Minimum direct gap and density across crystals that contain aluminium

For each of 10 crystals that contain aluminium, the table shows the minimum direct gap and density. These are calculated values (PBEsol, Quantum ESPRESSO 7.5).

| crystal | structure | minimum direct gap (eV) | density (g/cm³) |
|---|---|---|---|
| MgZrAl2O6 | Imm2 | 3.6 | 4.62 |
| GaAl3N4 | I-42m | 3.3 | 4.01 |
| YAl2N3 | Cmc2_1 | 2.4 | 4.13 |
| AlP | P4_2/mnm | 1.7 | 2.25 |
| InAlN2 | Pca2_1 | 1.5 | 5.56 |
| AlGa2In2N5 | R-3m | 1.3 | 7.44 |
| AlGa2As2P | C2 | 1.2 | 4.39 |
| Al3InP3N | Pmm2 | 0.9 | 3.44 |
| AlAgSe2 | P-4m2 | 0.6 | 5.05 |
| Al2GaSbP2 | P3m1 | 0.6 | 3.72 |

The minimum direct gap and the density show no clear relation in this table. The range of density runs from 2.25 g/cm³ for AlP up to 7.44 g/cm³ for AlGa2In2N5. In the table, 4 crystals contain phosphorus. Their mean density is 3.45 g/cm³, compared with 5.13 g/cm³ for the rest.